**The Young's modulus and longitudinal speed of sound of crystals of three elements**

This table gives calculated values of the Young's modulus and longitudinal speed of sound for 12 crystals of three elements. The calculations were carried out with SevenNet-l3i5 in SevenNet 0.13.0.

```
crystal	Young's modulus (GPa)	longitudinal speed of sound (km/s)
HfSi3S8 (C2/m)	92.48	5.451
Cu3Pd3Sn2 (Pmm2)	66.96	3.984
Cu5AuSn2 (Pmm2)	43.60	3.458
ZnSnAs2 (R3m)	45.90	3.704
Nb3VO8 (Pmmm)	160.09	6.979
V3Mn3Sn2 (Amm2)	116.21	5.035
Mn3Zn4Ni (Cmmm)	114.78	4.878
Co5CuRu (P-6m2)	190.92	5.596
VGaGe (Fdd2)	148.76	5.580
ZrMoSe8 (P422)	43.70	3.118
La2In8Co (P4/mmm)	48.96	3.275
WSiC2 (Pm)	151.83	6.262
```

The values of Young's modulus span the interval between Cu5AuSn2, at 43.60 GPa, and Co5CuRu, at 190.92 GPa. The longitudinal speed of sound and the Young's modulus tend to rise together: most crystals with a higher longitudinal speed of sound also have a higher Young's modulus.

A case that does not fit is that of HfSi3S8 and V3Mn3Sn2. The longitudinal speed of sound is 5.451 km/s for HfSi3S8 and 5.035 km/s for V3Mn3Sn2, and the Young's modulus is 92.48 GPa and 116.21 GPa, so the crystal with the higher longitudinal speed of sound here has the lower Young's modulus. If the table is divided into the 3 crystals that contain vanadium and the others, the mean Young's modulus of the two groups is 141.69 GPa and 88.79 GPa respectively.